For 10 crystals of space group I4mm, the effective electron mass and shear modulus were calculated with PBEsol in the unnamed code and are given in the table.

```
crystal       electron mass (mₑ)  shear modulus (GPa)
Cs2PtClF5                    1.8                 7.09
Cs2PtCl5F                    1.0                 6.52
Na2TlAgO2                    0.8                10.48
KNa2AgO2                     0.7                 7.63
Ac4BrCl3O4                   0.5                33.57
Ba4I2BrClF4                  0.5                15.30
Th4SeS3O4                    0.5                68.16
Th4Se3SO4                    0.5                66.47
Y4Cu4SeS3O4                  0.3                43.71
Cs2InAgBrCl5                 0.2                11.80
```

Crystals with a larger effective electron mass tend to have a lower shear modulus. Th4SeS3O4 does not follow this tendency. Compared with Cs2InAgBrCl5, it has the larger effective electron mass (0.5 mₑ against 0.2 mₑ), but the higher shear modulus (68.16 GPa against 11.80 GPa). The 3 crystals that contain fluorine have a mean effective electron mass of 1.1 mₑ, the others one of 0.5 mₑ. The largest effective electron mass in the table is found for Cs2PtClF5 (1.8 mₑ), the smallest for Cs2InAgBrCl5 (0.2 mₑ).